## Computed gap between filled and empty levels, change in volume per atom and distance to the site's neighbours across lead-doped crystals

This section collects gap between filled and empty levels, change in volume per atom and distance to the site's neighbours for 7 lead-doped crystals. The values are results of PBEsol calculations carried out with the unnamed code.

| crystal | crystal structure | defect | gap between filled and empty levels (eV) | change in volume (%) | mean distance to neighbours (Å) |
|---|---|---|---|---|---|
| LiInTe2 | I-42d | Pb-doped, cell of 32 atoms | 0.000 | 4.16 | 3.09 |
| Sc2Ge2Te4Se | Cm | Pb-doped, cell of 36 atoms | 0.000 | 1.99 | 3.09 |
| Ca2SnO4 | Pbam | Pb-doped, cell of 28 atoms | 2.340 | 1.43 | 2.20 |
| Si | Cmcm | Pb-doped, cell of 60 atoms | 0.361 | 1.38 | 2.58 |
| ZnSnF6 | R-3 | Pb-doped, cell of 32 atoms | 2.762 | 1.05 | 2.08 |
| AlGaIn4P6 | Cm | Pb-doped, cell of 48 atoms | 0.000 | 1.02 | 2.67 |
| Ba3MoO6 | C2/m | Pb-doped, cell of 40 atoms | 1.413 | -1.08 | 2.50 |

When the crystals are compared pairwise, the one with the larger gap between filled and empty levels mostly has the smaller distance to the site's neighbours.